# Table of formation energy and volume per atom for crystals that contain gallium

The table below lists the calculated formation energy and volume per atom of 8 crystals that contain gallium, obtained with PBE in Quantum ESPRESSO 7.5.

```
crystal            formation energy (eV/atom)  volume per atom (Å³)
AlGaAg2Te4 (I-4)                        −0.32                31.580
GaInAs2 (R3m)                           −0.27                26.657
GaBP2 (R3m)                             −0.15                16.123
Ta2GaC (P6_3/mmc)                       −0.55                14.378
Mn2AlGa2 (Cmmm)                         −0.06                14.310
GaCu2IN2 (I-4m2)                         0.37                14.105
Ga3InN4 (P3m1)                          −0.27                12.805
AlGa7N8 (F-43m)                         −0.57                11.623
```

Within this table, volume per atom and formation energy show no clear relation. Reading down the column, GaCu2IN2 has the highest formation energy, 0.37 eV/atom, and AlGa7N8 the lowest, −0.57 eV/atom.